Calculated values of Poisson's ratio, shear modulus, longitudinal speed of sound and volume per atom for crystals that contain gallium

Calculations with SevenNet-l3i5 in SevenNet supply the Poisson's ratio, shear modulus, longitudinal speed of sound and volume per atom of 12 crystals that contain gallium, and the table collects the results.

```
crystal,structure,Poisson's ratio,shear modulus (GPa),longitudinal speed of sound (km/s),volume per atom (Å³)
Sc4AlGa3In2N10,Cm,0.3187,81,7.2,11.1
GaBiO3,Imma,0.3297,57,5.0,12.1
GaCuO2,P3m1,0.4105,22,5.1,12.3
Nb3AlGa2N8,Pm,0.3402,32,5.3,14.1
Y3GaCu4O8,C2/m,0.3672,33,5.6,14.6
YGaN2,Pmc2_1,0.3869,32,5.8,14.9
AlGaI6O18,P3,0.2532,16,3.2,15.1
Ga2Pd3Sn2,Cm,0.4135,16,3.5,19.4
Ga4SbAsP2,I-4,0.2740,33,4.7,23.5
Ga2SbP,P-4m2,0.2765,30,4.5,24.9
GaInSb2,R-3m,0.3750,13,3.2,26.8
Ga2InSb3,Cmc2_1,0.2912,16,3.2,31.9
```

The two ends of the table in shear modulus are Sc4AlGa3In2N10, with 81 GPa, and GaInSb2, with 13 GPa, the former having the highest shear modulus and the latter the lowest shear modulus. On the whole, the longitudinal speed of sound and the shear modulus rise together: where the longitudinal speed of sound is higher, the shear modulus is mostly higher too, with some exceptions. A counterexample is provided by YGaN2, whose longitudinal speed of sound of 5.8 km/s is higher than the 5.0 km/s of GaBiO3, while its shear modulus (32 GPa) is nevertheless lower than the 57 GPa of GaBiO3.